### Films with (110) faces that contain fluorine: band gap, electron affinity and ionisation energy

We calculate the band gap, electron affinity and ionisation energy of 6 films with (110) faces that contain fluorine with HSE06@PBE, using GPAW, and collect the results in the table below. We take the structures from an earlier relaxation with r2SCAN.

| crystal | crystal structure | film | band gap (eV) | electron affinity (eV) | ionisation energy (eV) |
|---|---|---|---|---|---|
| K2NaAlF6(110) | Fm-3m | 11.5 Å | 7.51 | 1.755 | 9.267 |
| Cs2SiF6(110) | Fm-3m | 9.4 Å | 8.42 | 1.152 | 9.567 |
| Rb2SiF6(110) | Fm-3m | 12.2 Å | 8.73 | 1.137 | 9.866 |
| NaF(110) | rock salt | 11.3 Å | 6.98 | 1.068 | 8.048 |
| RbNaF2(110) | P4/mmm | 7.9 Å | 6.33 | 0.841 | 7.171 |
| SrF2(110) | fluorite | 8.2 Å | 7.50 | 0.832 | 8.330 |

If we rank the crystals by band gap, the ranking by ionisation energy comes out identical. The ionisation energy ranges from 7.171 eV for RbNaF2(110) to 9.866 eV for Rb2SiF6(110).